The table lists the density, volume per atom and Drude plasma energy of 17 crystals that contain gold, calculated with PBE in VASP. The mean atomic masses were derived from the formulas alone.

```json
[
  {"crystal": "LaAl3Au", "structure": "I4mm", "mean atomic mass (u)": 83.37, "density (g/cm³)": 6.6, "volume per atom (Å³)": 21.050, "Drude plasma energy (eV)": 4.0},
  {"crystal": "AuSe2", "structure": "Pnnm", "mean atomic mass (u)": 118.30, "density (g/cm³)": 7.2, "volume per atom (Å³)": 27.165, "Drude plasma energy (eV)": 4.1},
  {"crystal": "Li2AuGe", "structure": "F-43m", "mean atomic mass (u)": 70.87, "density (g/cm³)": 7.8, "volume per atom (Å³)": 15.164, "Drude plasma energy (eV)": 6.6},
  {"crystal": "Y2CuAu", "structure": "Heusler", "mean atomic mass (u)": 109.58, "density (g/cm³)": 8.1, "volume per atom (Å³)": 22.358, "Drude plasma energy (eV)": 4.2},
  {"crystal": "In3Au", "structure": "P4/mmm", "mean atomic mass (u)": 135.36, "density (g/cm³)": 9.1, "volume per atom (Å³)": 24.670, "Drude plasma energy (eV)": 8.1},
  {"crystal": "AuSn3", "structure": "Cu3Au type", "mean atomic mass (u)": 138.28, "density (g/cm³)": 9.2, "volume per atom (Å³)": 25.047, "Drude plasma energy (eV)": 7.8},
  {"crystal": "CuAuSnSb", "structure": "P3m1", "mean atomic mass (u)": 125.25, "density (g/cm³)": 9.5, "volume per atom (Å³)": 21.832, "Drude plasma energy (eV)": 6.8},
  {"crystal": "BaAu2", "structure": "P6/mmm", "mean atomic mass (u)": 177.09, "density (g/cm³)": 10.1, "volume per atom (Å³)": 29.089, "Drude plasma energy (eV)": 4.1},
  {"crystal": "CaInAu2", "structure": "Heusler", "mean atomic mass (u)": 137.21, "density (g/cm³)": 10.3, "volume per atom (Å³)": 22.018, "Drude plasma energy (eV)": 6.4},
  {"crystal": "CuAuSnBi", "structure": "P3m1", "mean atomic mass (u)": 147.05, "density (g/cm³)": 10.6, "volume per atom (Å³)": 22.980, "Drude plasma energy (eV)": 7.2},
  {"crystal": "Ag2AuSb", "structure": "P3m1", "mean atomic mass (u)": 133.62, "density (g/cm³)": 10.9, "volume per atom (Å³)": 20.356, "Drude plasma energy (eV)": 7.9},
  {"crystal": "Zn2CuAu", "structure": "Heusler", "mean atomic mass (u)": 97.82, "density (g/cm³)": 11.0, "volume per atom (Å³)": 14.745, "Drude plasma energy (eV)": 9.1},
  {"crystal": "AuPd3SnBi", "structure": "P3m1", "mean atomic mass (u)": 140.65, "density (g/cm³)": 12.3, "volume per atom (Å³)": 18.962, "Drude plasma energy (eV)": 5.8},
  {"crystal": "AgAu", "structure": "P4/mmm", "mean atomic mass (u)": 152.42, "density (g/cm³)": 14.2, "volume per atom (Å³)": 17.829, "Drude plasma energy (eV)": 8.4},
  {"crystal": "LiAu3", "structure": "Cu3Au type", "mean atomic mass (u)": 149.46, "density (g/cm³)": 14.9, "volume per atom (Å³)": 16.685, "Drude plasma energy (eV)": 6.4},
  {"crystal": "NbAu3", "structure": "Fm-3m", "mean atomic mass (u)": 170.95, "density (g/cm³)": 16.0, "volume per atom (Å³)": 17.765, "Drude plasma energy (eV)": 4.2},
  {"crystal": "TiAu4", "structure": "I4/m", "mean atomic mass (u)": 167.15, "density (g/cm³)": 16.0, "volume per atom (Å³)": 17.326, "Drude plasma energy (eV)": 2.5}
]
```

Of all entries, Zn2CuAu gave the highest Drude plasma energy (9.1 eV) and TiAu4 the lowest (2.5 eV). No clear relation between the Drude plasma energy and the mean atomic mass appeared in this table.